I calculated the ionisation energy, electron affinity and minimum direct gap of 7 films with (11-20) faces that contain silicon with PBE in GPAW, and the table below lists the results. Geometries: relaxed earlier with PBEsol, then kept fixed for these calculations.

```
crystal,crystal structure,film,ionisation energy (eV),electron affinity (eV),minimum direct gap (eV)
Si2GeSnC2(11-20),P3m1,7.0 Å,4.377,4.2,0.2
Mg5Si5As8P2(11-20),–,"10 Å, P at the surface",4.717,4.2,0.5
Zn5Si5Se2C5S3(11-20),–,"8 Å, Se at the surface",4.707,3.9,0.9
Si2GeC(11-20),R3m,3.5 Å,5.003,4.1,1.1
Si2GeSn(11-20),R3m,"8.2 Å, H-capped",4.617,3.5,1.1
Si3Ge(11-20),P3m1,"5.8 Å, H-capped",5.077,2.8,2.7
Si(11-20),P6_3/mmc,"3.8 Å, H-capped",5.653,2.6,3.2
```

Si(11-20) has the largest minimum direct gap in the table (3.2 eV), and Si2GeSnC2(11-20) has the smallest minimum direct gap (0.2 eV). On the whole the electron affinity falls as the minimum direct gap rises, with some exceptions. Compare Si2GeC(11-20) and Zn5Si5Se2C5S3(11-20). The minimum direct gap of Si2GeC(11-20) is larger (1.1 eV against 0.9 eV), and still its electron affinity is larger (4.1 eV against 3.9 eV). The 3 crystals that contain carbon have a mean minimum direct gap of 0.7 eV, the others one of 1.9 eV.